For each of 17 films with (100) faces that contain germanium, the following table gives the work function, mean nearest-neighbour distance and surface energy as calculated with PBEsol in VASP.

| crystal | crystal structure | film | work function (eV) | mean nearest-neighbour distance (Å) | surface energy (J/m²) |
|---|---|---|---|---|---|
| Si3GeC2(100) | I-4m2 | 8.1 Å | 4.562 | 1.95 | 1.346 |
| Ni2SiGe(100) | Pmn2_1 | 5.0 Å | 4.619 | 2.27 | 1.854 |
| Co2SiGe(100) | P2_1 | 4.5 Å | 4.618 | 2.32 | 1.732 |
| NiPtSiGe(100) | Pmn2_1 | 5.2 Å | 4.632 | 2.32 | 1.612 |
| NiRuSiGe(100) | P2_1 | 4.6 Å | 4.506 | 2.34 | 2.175 |
| Ti2Ni2SiGe(100) | Pmn2_1 | 5.5 Å | 4.584 | 2.37 | 2.628 |
| TiNiGe(100) | Pnma | 12.4 Å | 2.994 | 2.37 | 2.537 |
| TiNiSiGe(100) | Pmn2_1 | 5.8 Å | 4.503 | 2.42 | 1.427 |
| Ru2SiGe(100) | P2_1 | 9.5 Å | 4.672 | 2.43 | 2.065 |
| Pt2SiGe(100) | Pmma | 9.8 Å | 4.836 | 2.45 | 0.776 |
| LaNi2Ge2(100) | I4/mmm | 8.3 Å | 3.942 | 2.45 | 1.409 |
| TiNiGe2(100) | Pmn2_1 | 7.7 Å | 4.360 | 2.45 | 1.303 |
| PdPtGe2(100) | Pmn2_1 | 5.5 Å | 4.635 | 2.46 | 1.373 |
| MnAlGe(100) | P4/nmm | 3.8 Å | 4.532 | 2.49 | 1.637 |
| TiSiGe(100) | C2/m | 20.6 Å | 4.237 | 2.52 | 1.604 |
| Ti2SiGe3(100) | C2 | 8.6 Å | 4.274 | 2.57 | 1.651 |
| YTiGe(100) | P4/nmm | 4.0 Å | 3.236 | 2.68 | 1.648 |

Comparing the surface energy with the mean nearest-neighbour distance across the table reveals no systematic trend. Averaged over the 3 entries that contain platinum, the surface energy is 1.254 J/m², whereas the remaining crystals average 1.787 J/m². At the upper end of the range of surface energy lies Ti2Ni2SiGe(100) with 2.628 J/m², and at the lower end Pt2SiGe(100) with 0.776 J/m².